For 8 point defects in crystals that contain hydrogen, the maximum shift of a host atom, maximum atomic spin moment, gap between filled and empty levels and defect formation energy given here were obtained from PBEsol calculations carried out with the unnamed plane-wave code.

| crystal | crystal structure | defect | max. shift of a host atom (Å) | max. spin moment of an atom (μB) | gap between filled and empty levels (eV) | defect formation energy (eV) |
|---|---|---|---|---|---|---|
| LiH | rock salt | H vacancy, cell of 53 atoms | 0.05 | 0.0 | 0.512 | 0.6 |
| CsRb3H4 | Pm-3m | H interstitial, cell of 33 atoms | 0.43 | 0.0 | 0.045 | 1.0 |
| InHO2 | Pmn2_1 | F interstitial, cell of 33 atoms | 0.49 | 0.3 | 0.629 | 1.1 |
| LiH2N | I-4 | H vacancy (site 1 of 2), cell of 63 atoms | 0.48 | 0.2 | 0.552 | 2.6 |
| ZnH4SeN2 | P2_1 | N-on-Se antisite, cell of 32 atoms | 0.34 | 0.6 | 0.026 | 3.5 |
| NaHO | P2_1/m | Na vacancy, cell of 23 atoms | 1.00 | 0.1 | 0.000 | 3.9 |
| MgAl2H8 | – | Al vacancy, sheet, cell of 43 atoms | 0.86 | 0.7 | 1.408 | 6.2 |
| Al2H2SO3 | – | Al vacancy (4-fold site), sheet, cell of 31 atoms | 0.52 | 0.1 | 0.161 | 6.4 |

In general, a higher defect formation energy goes along with a larger maximum shift of a host atom in this set. The tendency does not hold for every pair. The N-on-Se antisite in ZnH4SeN2 has the higher defect formation energy (3.5 eV against 1.1 eV for the F interstitial in InHO2), yet its maximum shift of a host atom of 0.34 Å is smaller than that of the F interstitial in InHO2, at 0.49 Å. The maximum shift of a host atom ranges from 0.05 Å for the H vacancy in LiH up to 1.00 Å for the Na vacancy in NaHO. Defect energies are for neutral defects, with the atoms added or removed exchanged with the pure elements.